**Distance to the site's neighbours and change in volume per atom for a set of silicon-doped crystals that contain arsenic**

Here are calculated values for 13 silicon-doped crystals that contain arsenic, covering distance to the site's neighbours and change in volume per atom, obtained with PET-OMAD-S+D3(BJ) using UPET 0.3.1.

| crystal | crystal structure | defect | mean distance to neighbours (Å) | change in volume (%) |
|---|---|---|---|---|
| AlIn5As2N4 | Cm | Si-doped, cell of 36 atoms | 1.85 | −2.8 |
| Ga5InSb4As2 | P3m1 | Si-doped, cell of 36 atoms | 2.43 | −0.4 |
| Al2Ga3SbAs4 | R3m | Si-doped, cell of 30 atoms | 2.38 | −0.1 |
| Al3Ga2InAs3P3 | Cm | Si-doped, cell of 36 atoms | 2.40 | 0.7 |
| Al3BAs4 | Amm2 | Si-doped, cell of 32 atoms | 2.43 | 2.1 |
| AlInAsP | P3m1 | Si-doped, cell of 36 atoms | 2.36 | −0.3 |
| AlGaIn2As4 | R3m | Si-doped, cell of 32 atoms | 2.42 | −0.3 |
| Ga3SbAs2 | P3m1 | Si-doped, cell of 24 atoms | 2.37 | −0.5 |
| AlInAs2 | P3m1 | Si-doped, cell of 36 atoms | 2.40 | −0.3 |
| In2AsP | Pm | Si-doped, cell of 24 atoms | 2.34 | −2.3 |
| GaBAs2 | R3m | Si-doped, cell of 28 atoms | 2.31 | −0.6 |
| AlGa5As4P2 | Pmm2 | Si-doped, cell of 24 atoms | 2.32 | −0.7 |
| AlBAs2 | R3m | Si-doped, cell of 28 atoms | 1.98 | −1.2 |

On the whole, a larger change in volume per atom goes along with a larger distance to the site's neighbours in this set. One pair that goes against the trend is Si-doped Al2Ga3SbAs4 and Si-doped Ga5InSb4As2. The change in volume per atom is −0.1 % for Si-doped Al2Ga3SbAs4 and −0.4 % for Si-doped Ga5InSb4As2, while the distance to the site's neighbours is 2.38 Å and 2.43 Å, so the distance to the site's neighbours of Si-doped Al2Ga3SbAs4 is smaller despite its larger change in volume per atom. Likewise, the change in volume per atom of Si-doped GaBAs2 is larger than that of Si-doped In2AsP (−0.6 % compared with −2.3 %), although its distance to the site's neighbours (2.31 Å) is smaller than the 2.34 Å found for Si-doped In2AsP.